## Comparing crystals of space group C2/m that contain selenium by formation energy and volume per atom

The table below lists the formation energy and volume per atom of 17 crystals of space group C2/m that contain selenium, all calculated with PBEsol in GPAW 26.7.0.

```
crystal       formation energy (eV/atom)  volume per atom (Å³)
Ge3Sb2Te3Se3                      −0.121                26.258
Ge4Te3Se                          −0.126                24.513
Ge3Bi2Te3Se3                      −0.155                27.472
FeSe4                             −0.180                19.330
Bi2Sb2Te3Se3                      −0.231                29.981
Ge5Se3S2                          −0.264                20.439
Sn4Te3Se                          −0.317                29.636
Sn3Te2Se                          −0.327                29.276
Ta2Se5                            −0.345                33.396
Tl2BiSbSe4                        −0.370                27.964
Sn4TeSe2S                         −0.392                26.588
Pb4Te3Se                          −0.400                31.892
Sn5TeSe4                          −0.403                27.098
Pt3Se4S2                          −0.407                19.120
Cd2Pb3Se5                         −0.491                25.864
AlInSe3                           −0.604                23.946
Cs2PbSe3                          −0.759                40.099
```

Looking down the column, Ge3Sb2Te3Se3 has the highest formation energy in the table (−0.121 eV/atom), while Cs2PbSe3 has the lowest (−0.759 eV/atom). It is worth checking whether formation energy and volume per atom are related. For these crystals, no clear link can be seen. Compare Pb4Te3Se and Pt3Se4S2: their formation energy is nearly the same (−0.400 eV/atom and −0.407 eV/atom), but their volume per atom differs clearly (31.892 Å³ and 19.120 Å³). Here is a series in which only one element moves down its group: Ge4Te3Se −0.126 eV/atom, Sn4Te3Se −0.317 eV/atom, Pb4Te3Se −0.400 eV/atom. The formation energy drops with each step. One caution: a calculation like this cannot show that all of these crystals can be made, and some of them exist only on paper.